The table below lists the mean nearest-neighbour distance, bulk modulus, shear modulus and formation energy I have calculated so far for 10 crystals of space group P4/mmm, using PBE in the unnamed code.

| crystal | mean nearest-neighbour distance (Å) | bulk modulus (GPa) | shear modulus (GPa) | formation energy (eV/atom) |
|---|---|---|---|---|
| Mg6Zn2BN | 2.360 | 56.71 | 31 | −0.0174 |
| Ni2AuSn | 2.707 | 146.84 | 41 | −0.0897 |
| Al8CoCuRu2 | 2.480 | 118.26 | 68 | −0.3984 |
| Ti2MnCo | 2.563 | 177.55 | 79 | −0.4050 |
| TiTaC2 | 2.197 | 290.65 | 217 | −0.8421 |
| SrGe2PbO6 | 2.092 | 157.26 | 108 | −1.7169 |
| WMoO6 | 1.910 | 222.17 | 120 | −1.9885 |
| Ba2HfPbO6 | 2.288 | 128.79 | 77 | −2.4823 |
| SrCaTa2O6 | 2.182 | 185.20 | 68 | −2.7990 |
| Ba2TaAlO6 | 2.147 | 155.37 | 104 | −2.9453 |

I see a general tendency for a higher formation energy to go with a larger mean nearest-neighbour distance. I note an exception in Mg6Zn2BN compared with Ti2MnCo: its formation energy is higher (−0.0174 eV/atom versus −0.4050 eV/atom), while its mean nearest-neighbour distance is smaller (2.360 Å versus 2.563 Å).

I see a further case with SrGe2PbO6 and Ba2HfPbO6: SrGe2PbO6 has the higher formation energy (−1.7169 eV/atom, compared with −2.4823 eV/atom for Ba2HfPbO6), but its mean nearest-neighbour distance is smaller, at 2.092 Å against 2.288 Å. The mean formation energy differs between the two groups, at −2.3864 eV/atom for the 5 crystals that contain oxygen and −0.3505 eV/atom for all others.